In this experiment the distance to the site's neighbours, change in volume per atom and substitution energy of 16 indium-doped crystals were computed with SevenNet-0, and SevenNet was used for all runs. The table collects the results.

```
crystal	crystal structure	defect	mean distance to neighbours (Å)	change in volume (%)	substitution energy (eV)
Cd2HgTe3	Pm	In-doped, cell of 24 atoms	2.8974	0.49	0.17
Cd4TeSe2S	P3m1	In-doped, cell of 32 atoms	2.6591	0.48	0.15
CoSi	P2_13	In-doped, cell of 32 atoms	2.6488	3.09	2.25
GeS2	I-42d	In-doped, cell of 48 atoms	2.4921	1.03	0.28
AlGa5N6	Cm	In-doped, cell of 48 atoms	2.1207	1.36	1.66
Ir5Sn7	I4mm	In-doped, cell of 36 atoms	2.7721	-0.15	0.23
W2MoN3	P3m1	In-doped, cell of 48 atoms	2.1628	1.30	1.45
Ge7C	P3m1	In-doped, cell of 32 atoms	2.1666	1.23	0.59
SiGe	zinc blende	In-doped, cell of 32 atoms	2.5771	1.69	0.42
Li5Tl2	R-3m	In-doped, cell of 28 atoms	3.0621	-0.30	-0.16
SrCdPI	Pmm2	In-doped, cell of 32 atoms	2.4944	0.20	0.08
Mg2ZnCdO4	Cm	In-doped, cell of 32 atoms	2.1343	2.60	2.84
Mg2ZnO3	C2/c	In-doped, cell of 36 atoms	2.2173	3.31	1.92
Si2GeN4	Pm	In-doped, cell of 28 atoms	2.0596	3.87	3.01
Zn2Cd3HgS6	Cm	In-doped, cell of 36 atoms	2.5086	0.11	-0.17
GaAs	wurtzite	In-doped, cell of 36 atoms	2.6225	1.23	0.33
```

Crystals with a larger distance to the site's neighbours tend to have a lower substitution energy. The distance to the site's neighbours of In-doped CoSi is larger than that of In-doped GeS2, 2.6488 Å compared with 2.4921 Å, and still its substitution energy is higher: 2.25 eV for In-doped CoSi, 0.28 eV for In-doped GeS2.

The tendency is broken by In-doped Ir5Sn7 and In-doped Zn2Cd3HgS6 as well. Here the larger distance to the site's neighbours belongs to In-doped Ir5Sn7, 2.7721 Å as opposed to 2.5086 Å, whereas the substitution energy is higher for In-doped Ir5Sn7 (0.23 eV) than for In-doped Zn2Cd3HgS6 (-0.17 eV). Splitting the table into the 3 crystals that contain nitrogen and the rest gives mean distance to the site's neighbours values of 2.1144 Å and 2.5579 Å. The energies listed are for neutral defects, where atoms are exchanged with the pure elements.